Using VASP 6.6.1 with r2SCAN, we computed density and transverse speed of sound for 8 crystals that contain tantalum. The values follow.

| crystal | structure | density (g/cm³) | transverse speed of sound (km/s) |
|---|---|---|---|
| Ta3Sb | Pm-3n | 15.035 | 2.48 |
| ZrTaSi2 | P4/mmm | 7.520 | 2.92 |
| TaNbAl6 | Cmmm | 5.773 | 4.49 |
| TaSi | Cmmm | 11.141 | 2.97 |
| TaMo3C4 | Pm-3m | 10.148 | 4.26 |
| TaAlPb2O6 | P4/mmm | 9.746 | 3.47 |
| TiTaSi4 | F222 | 6.641 | 4.47 |
| TaPtSi | Pnma | 14.803 | 2.35 |

Of all entries, Ta3Sb has the highest density, at 15.035 g/cm³, and TaNbAl6 the lowest, at 5.773 g/cm³. Crystals whose transverse speed of sound is higher tend to have a lower density. Compared with ZrTaSi2, TaMo3C4 has a higher transverse speed of sound (4.26 km/s, 2.92 km/s) and still a higher density (10.148 g/cm³, 7.520 g/cm³).